The table below lists the change in volume per atom and distance to the site's neighbours of 11 germanium-doped crystals, all calculated with LDA in CP2K 2026.2.

| crystal | crystal structure | defect | change in volume (%) | mean distance to neighbours (Å) |
|---|---|---|---|---|
| Al2AsP | P3m1 | Ge-doped, cell of 32 atoms | 0.896 | 2.432 |
| Cu2HgSiSe4 | I-4 | Ge-doped, cell of 32 atoms | 0.794 | 2.402 |
| GaSe | P-6m2 | Ge-doped, cell of 32 atoms | 0.422 | 2.504 |
| Si | R-3 | Ge-doped, cell of 32 atoms | 0.408 | 2.404 |
| In2AsP | P3m1 | Ge-doped, cell of 36 atoms | 0.397 | 2.573 |
| GaInSbAs | P3m1 | Ge-doped, cell of 36 atoms | −0.325 | 2.527 |
| AlInSbAs | P3m1 | Ge-doped, cell of 36 atoms | −0.690 | 2.550 |
| ScAlGa2N4 | P-42m | Ge-doped, cell of 32 atoms | −1.040 | 1.870 |
| ZnSnP2 | I-42d | Ge-doped, cell of 40 atoms | −1.170 | 2.335 |
| Bi4Se3 | R-3m | Ge-doped, cell of 28 atoms | −1.768 | 2.857 |
| SnSe2O6 | Pa-3 | Ge-doped, cell of 36 atoms | −4.250 | 1.873 |

The largest change in volume per atom belongs to Ge-doped Al2AsP, at 0.896 %. At the other end sits Ge-doped SnSe2O6, whose change in volume per atom of −4.250 % is the smallest in the table. In this set of crystals, the change in volume per atom does not tell us much about the distance to the site's neighbours. The two show no clear connection.